### Table of bulk modulus, transverse speed of sound, longitudinal speed of sound and density for crystals of space group Pmm2 that contain tin

The following table covers 18 crystals of space group Pmm2 that contain tin and gives their bulk modulus, transverse speed of sound, longitudinal speed of sound and density as calculated with PET-OMat-S in UPET 0.3.1.

```
crystal      bulk modulus (GPa)  transverse speed of sound (km/s)  longitudinal speed of sound (km/s)  density (g/cm³)
CaLaSn5Pb                    47                             1.630                                3.16             7.24
Ag12Sn3Sb                    74                             1.323                                3.19             9.41
NiCuAuSn                    117                             1.525                                3.63            11.61
Cu5AgSn2                     97                             1.809                                3.90             8.97
Co3CuAg2Sn2                 110                             1.861                                4.03             9.43
Cu12Sn3Sb                   100                             1.961                                4.06             8.82
Ni2Cu3AgSn2                 116                             1.832                                4.13             9.24
Co3Cu2AgSn2                 116                             2.084                                4.26             9.37
NiCu5Sn2                    115                             2.104                                4.31             9.03
MoGeSnC                      90                             1.923                                4.35             6.42
Ni3Pd3Sn2                   152                             2.025                                4.50            10.25
Ni3Cu3Sn2                   137                             2.167                                4.59             9.24
Si3Sn4C                      62                             2.565                                4.65             4.80
Ni5PdSn2                    160                             2.287                                4.83             9.76
Co3Ni3Sn2                   158                             2.356                                4.91             9.45
Si5Sn3                       60                             2.927                                5.13             4.02
Ni6MoSn                     193                             2.697                                5.47             9.53
V2GeSnH2                    125                             3.231                                5.64             6.99
```

The density ranges from 4.02 g/cm³ for Si5Sn3 up to 11.61 g/cm³ for NiCuAuSn. Crystals with a higher density mostly have a higher bulk modulus as well. One exception is Ag12Sn3Sb compared with V2GeSnH2. Its density is higher (9.41 g/cm³ against 6.99 g/cm³), while its bulk modulus is lower (74 GPa against 125 GPa).